A look at outward shift of the neighbours, defect formation energy and maximum shift of a host atom across copper vacancies

We calculated outward shift of the neighbours, defect formation energy and maximum shift of a host atom for 14 copper vacancies with PBEsol, using the unnamed plane-wave code, and put the results in the table below.

<table>
<tr><th>crystal</th><th>crystal structure</th><th>defect</th><th>mean outward shift of neighbours (Å)</th><th>defect formation energy (eV)</th><th>max. shift of a host atom (Å)</th></tr>
<tr><td>GaCuSiSe4</td><td>I-4</td><td>Cu vacancy, cell of 34 atoms</td><td>-0.166</td><td>0.87</td><td>0.20</td></tr>
<tr><td>Cu2AuSn3</td><td>C2/m</td><td>Cu vacancy (site 1 of 3), cell of 23 atoms</td><td>-0.056</td><td>0.22</td><td>0.09</td></tr>
<tr><td>YCu3Te3</td><td>R-3</td><td>Cu vacancy, cell of 27 atoms</td><td>-0.041</td><td>-0.16</td><td>0.25</td></tr>
<tr><td>AlCoCu2</td><td>R-3m</td><td>Cu vacancy, cell of 35 atoms</td><td>-0.025</td><td>1.30</td><td>0.04</td></tr>
<tr><td>Cu</td><td>fcc</td><td>Cu vacancy, cell of 26 atoms</td><td>-0.025</td><td>1.17</td><td>0.02</td></tr>
<tr><td>Ni2Cu7</td><td>P-31m</td><td>Cu vacancy (next to 10 Cu and 2 Ni), cell of 26 atoms</td><td>-0.024</td><td>1.35</td><td>0.04</td></tr>
<tr><td>SrCuSb</td><td>P6_3/mmc</td><td>Cu vacancy, cell of 23 atoms</td><td>-0.022</td><td>0.26</td><td>0.04</td></tr>
<tr><td>GaCu6Sn</td><td>P-6m2</td><td>Cu vacancy (site 2 of 2), cell of 23 atoms</td><td>-0.017</td><td>0.62</td><td>0.15</td></tr>
<tr><td>AlCu6Sn</td><td>Pmm2</td><td>Cu vacancy (site 2 of 4), cell of 31 atoms</td><td>-0.017</td><td>0.77</td><td>0.15</td></tr>
<tr><td>Cu2AuPd6Sn3</td><td>Pmmm</td><td>Cu vacancy, cell of 23 atoms</td><td>-0.014</td><td>0.48</td><td>0.11</td></tr>
<tr><td>Mn2FeCuO6</td><td>R3</td><td>Cu vacancy, cell of 39 atoms</td><td>0.051</td><td>0.37</td><td>0.13</td></tr>
<tr><td>BaCuAs</td><td>P6_3/mmc</td><td>Cu vacancy, cell of 23 atoms</td><td>0.066</td><td>0.51</td><td>0.07</td></tr>
<tr><td>Cu2PdO4</td><td>I4_1/a</td><td>Cu vacancy (site 1 of 2), cell of 27 atoms</td><td>0.142</td><td>3.06</td><td>0.19</td></tr>
<tr><td>ThCu2H2</td><td>P6/mmm</td><td>Cu vacancy, cell of 29 atoms</td><td>0.233</td><td>0.81</td><td>0.23</td></tr>
</table>

Sorting by maximum shift of a host atom doesn't put outward shift of the neighbours in any recognisable order here. The Cu vacancy in YCu3Te3 has the largest maximum shift of a host atom here, 0.25 Å. At the other end is the Cu vacancy in Cu, with 0.02 Å.